We ran r2SCAN calculations in the unnamed plane-wave code for 9 crystals of space group P6_3/mmc that contain nickel. The table shows the resulting volume per atom and density of states near the Fermi level. Mean atomic masses come from the formulas, not from the calculations.

| crystal | volume per atom (Å³) | DOS within 0.2 eV of the Fermi level (states/eV per atom) | mean atomic mass (u) |
|---|---|---|---|
| ZrNi3 | 12.8 | 0.252 | 66.83 |
| MnNiSn | 15.3 | 0.565 | 77.45 |
| Ni3Sn | 12.5 | 0.579 | 73.70 |
| Ni3Ge | 11.0 | 0.648 | 62.18 |
| ZrAlNi2 | 14.5 | 0.668 | 58.90 |
| ZrNi2Sb | 15.8 | 0.713 | 82.59 |
| Ni3Sb | 12.6 | 0.739 | 74.46 |
| Ni3As | 11.2 | 0.838 | 62.75 |
| InNi3 | 12.7 | 0.845 | 72.72 |

There is no clear trend between volume per atom and density of states near the Fermi level among these crystals.